# Calculated mean nearest-neighbour distance, density of states near the Fermi level and work function for films with (100) faces

The table lists the mean nearest-neighbour distance, density of states near the Fermi level and work function of 9 films with (100) faces, calculated with r2SCAN in the unnamed code.

| crystal | crystal structure | film | mean nearest-neighbour distance (Å) | DOS within 0.2 eV of the Fermi level (states/eV per atom) | work function (eV) |
|---|---|---|---|---|---|
| TiAl3(100) | I4/mmm | 9.7 Å | 2.7329 | 0.44 | 4.423 |
| LaPd2Sb2(100) | P4/nmm | 9.3 Å | 2.7315 | 0.52 | 4.204 |
| ZrTiSi2Ge2(100) | C2 | 10.9 Å | 2.5749 | 0.45 | 4.025 |
| Al2Pt(100) | I4/mcm | 12.2 Å | 2.5575 | 0.37 | 4.093 |
| Ni2Cu5(100) | C2/m | 12.3 Å | 2.4551 | 0.57 | 4.585 |
| ZrNi2Si2(100) | I4/mmm | 9.3 Å | 2.3422 | 0.66 | 4.601 |
| Ta4Mo2SiC5(100) | – | 10 Å, Mo at the surface | 2.1323 | 0.32 | 4.304 |
| Nb2V2CN3(100) | Imm2 | 5.7 Å | 2.0026 | 0.64 | 4.089 |
| RuB2(100) | Pmmn | 8.5 Å | 1.8839 | 0.27 | 5.052 |

The density of states near the Fermi level peaks at 0.66 states/eV per atom for ZrNi2Si2(100) and bottoms out at 0.27 states/eV per atom for RuB2(100). Sorting by the density of states near the Fermi level leaves the work function without any clear pattern.